The following table gives calculated values of distance to the site's neighbours, maximum gap near the Fermi level and change in volume per atom for 16 point defects in crystals that contain phosphorus. All calculations used r2SCAN+D3(BJ)-ATM and were run in the unnamed plane-wave code.

| crystal | crystal structure | defect | mean distance to neighbours (Å) | max. gap near the Fermi level (eV) | change in volume (%) |
|---|---|---|---|---|---|
| Li3P | P6_3/mmc | 12.5% Ge, +2% biaxial strain in the (0001) plane | 2.695 | 0.7 | 1.06 |
| MgSiP2 | I-42d | Ag-doped, cell of 40 atoms | 2.499 | 1.1 | -0.52 |
| Al2InAsP2 | P3m1 | Te-doped, cell of 54 atoms | 2.732 | 1.7 | 0.73 |
| GaInAsP | Cm | 16.7% Si | 2.480 | 0.9 | 0.45 |
| Ba2MgP2 | Ibam | S-doped, cell of 30 atoms | 2.608 | 1.0 | -0.80 |
| ZnSnP2 | I-42d | 10% Te | 2.803 | 0.8 | 2.60 |
| Al2Ga2As3P | P-4m2 | N-doped, cell of 32 atoms | 2.009 | 0.9 | -4.06 |
| AlGaInP3 | C222_1 | Cd-doped, cell of 24 atoms | 2.520 | 1.8 | 1.72 |
| Al2GaAs2P | Cm | Te-doped, cell of 36 atoms | 2.665 | 1.7 | 1.77 |
| AlGaIn2P4 | Cm | 12.5% Si, −2% biaxial strain in the (001) plane | 2.284 | 1.6 | -0.98 |
| BP | wurtzite | Cl-doped, cell of 72 atoms | 2.247 | 0.5 | 0.92 |
| Ba3BPO3 | P6_3/mmc | Ge-doped, cell of 48 atoms | 3.474 | 1.3 | 0.43 |
| Al5Ga3AsP7 | R3m | Sn-doped, cell of 48 atoms | 2.533 | 1.6 | 1.06 |
| Al4SbAsP2 | R3m | Se-doped, cell of 32 atoms | 2.540 | 0.9 | -1.78 |
| Al4GaInAs2P4 | C2 | S-doped, cell of 36 atoms | 2.485 | 1.8 | -0.72 |
| GaAlP2 | P-4m2 | Si-doped, cell of 32 atoms | 2.279 | 1.8 | -0.94 |

Split the table into the 9 crystals that contain aluminium and the rest. The mean maximum gap near the Fermi level is 1.5 eV for the first group and 0.9 eV for the second. The maximum gap near the Fermi level and the change in volume per atom show no clear relation in this table.